The following table gives calculated values of shear modulus and density for 9 crystals that contain selenium. All calculations used PET-OMat-S and were run in UPET.

```
crystal	structure	shear modulus (GPa)	density (g/cm³)
Na3SbSe2S2	Fmm2	8.75	3.3
VCu3SeS3	R3m	24.88	4.2
MgMnTeSe	Cm	29.51	5.1
InAgSe2	Pmn2_1	12.25	5.4
WSeO6	P2_1	42.46	5.5
Ge2SnTe2Se	Cm	15.79	5.8
ZnCdHgSe3	C222_1	18.23	6.1
Cd2Hg2TeSeS2	Amm2	13.86	6.2
NiPdTe2Se2	P2/m	23.05	7.2
```

Within this set, the shear modulus does not follow the density in any clear way. Reading down the density column, the highest value is that of NiPdTe2Se2, 7.2 g/cm³, and the lowest value is that of Na3SbSe2S2, 3.3 g/cm³.